Calculated basal-plane product of resistivity and mean free path, Fermi velocity and elastic constant C13 for crystals of four elements

For 12 crystals of four elements we calculated the basal-plane product of resistivity and mean free path, Fermi velocity and elastic constant C13 with PBEsol, using the unnamed code, and the results are collected in the table below.

| crystal | structure | basal-plane product of resistivity and mean free path (×10⁻¹⁶ Ω m²) | mean Fermi velocity (×10⁵ m/s) | C13 (GPa) |
|---|---|---|---|---|
| TiNbPtRu | P4mm | 13.98 | 3.50 | 190 |
| TaCuRhRu | P4mm | 12.97 | 3.84 | 174 |
| VWPC | R3m | 10.86 | 3.52 | 185 |
| ZrAlCuAg | P4mm | 10.79 | 4.41 | 114 |
| AgPdSnSb | P3m1 | 10.16 | 8.54 | 60 |
| NiAuSnSb | P3m1 | 9.87 | 7.29 | 77 |
| TiTaRhRu | P4mm | 9.03 | 3.77 | 177 |
| TaAlNiIr | P4mm | 8.02 | 4.92 | 175 |
| AlCuIrRu | P4mm | 7.46 | 2.75 | 212 |
| TaAlNiCu | P4mm | 6.02 | 4.53 | 154 |
| CuAgIrRu | P3m1 | 5.91 | 4.73 | 123 |
| CuPtIrRu | P3m1 | 5.25 | 4.14 | 177 |

On the whole, crystals with a higher elastic constant C13 tend to have a lower Fermi velocity, although the trend is not without exceptions. A counterexample is TaAlNiIr, whose elastic constant C13 (175 GPa) is higher than that of ZrAlCuAg (114 GPa) but whose Fermi velocity (4.92 ×10⁵ m/s) is higher than the value for ZrAlCuAg (4.41 ×10⁵ m/s).

Across the table, the elastic constant C13 ranges from 60 GPa for AgPdSnSb to 212 GPa for AlCuIrRu. Taken as a group, the 3 crystals that contain silver average 99 GPa in elastic constant C13, against 169 GPa for all other entries.